# Band gaps of crystals of space group P3m1

The values of band gaps below were calculated, not measured. They cover 10 crystals of space group P3m1 and were obtained with HSE06+D3(BJ) in the unnamed code. The crystal structures were relaxed beforehand with PBEsol. The mean atomic mass column is derived from the formula alone.

\begin{tabular}{lrr}
\hline
crystal & mean atomic mass (u) & band gap (eV) \\
\hline
GaIn2As3 & 87.35 & 0.413 \\
B3Sb2P & 51.15 & 1.045 \\
GaInN2 & 53.14 & 1.310 \\
ZnCdO2 & 52.45 & 1.494 \\
InAlN2 & 42.45 & 1.730 \\
ScInN2 & 46.95 & 2.200 \\
YAlN2 & 35.98 & 2.982 \\
MgZnO2 & 30.42 & 3.526 \\
GaAlN2 & 31.18 & 4.066 \\
ScAlN2 & 24.99 & 4.418 \\
\hline
\end{tabular}

Sorting by the band gap roughly sorts the crystals by the mean atomic mass in reverse. GaInN2 and B3Sb2P go against the tendency. The band gap is larger for GaInN2, at 1.310 eV against 1.045 eV. Its mean atomic mass is still higher, at 53.14 u against 51.15 u. For the 4 crystals that contain aluminium, the mean band gap is 3.299 eV. For the rest it is 1.665 eV.